### Computed effective electron mass and band gap of crystals that contain indium

Gathered in the table are 7 crystals that contain indium, together with their effective electron mass and band gap as calculated with VASP using r2SCAN+D4. Before these calculations, all structures were relaxed using r2SCAN. Unlike the other entries, the mean atomic mass is taken from the formula rather than from the calculations. Whether all of these crystals can be made is not something calculations of this kind can settle, and some of them exist only on paper.

| crystal | structure | mean atomic mass (u) | electron mass (mₑ) | band gap (eV) |
|---|---|---|---|---|
| MgInSiN3 | Cc | 35 | 0.3 | 2.5 |
| MgZnIn2Si2N6 | P1 | 38 | 0.3 | 2.3 |
| ZnInSiN3 | Cc | 42 | 0.2 | 2.0 |
| InGaZnO4 | R3m | 45 | 0.2 | 1.7 |
| In2O3 | C2/m | 56 | 0.2 | 1.5 |
| AlInCu2O4 | P2/m | 42 | 0.6 | 1.4 |
| AlIn3N4 | Pm | 53 | 0.1 | 0.7 |

In most of these crystals a larger band gap is matched by a lower mean atomic mass, although this holds as a tendency rather than a rule. One pair that goes against it is InGaZnO4 and AlInCu2O4. Although InGaZnO4 has the larger band gap, 1.7 eV compared with 1.4 eV, its mean atomic mass of 45 u is higher than the 42 u of AlInCu2O4. The largest band gap in the set belongs to MgInSiN3 (2.5 eV), and the smallest to AlIn3N4 (0.7 eV). Averaged over the 3 crystals that contain silicon, the band gap is 2.3 eV, while the other crystals average 1.3 eV.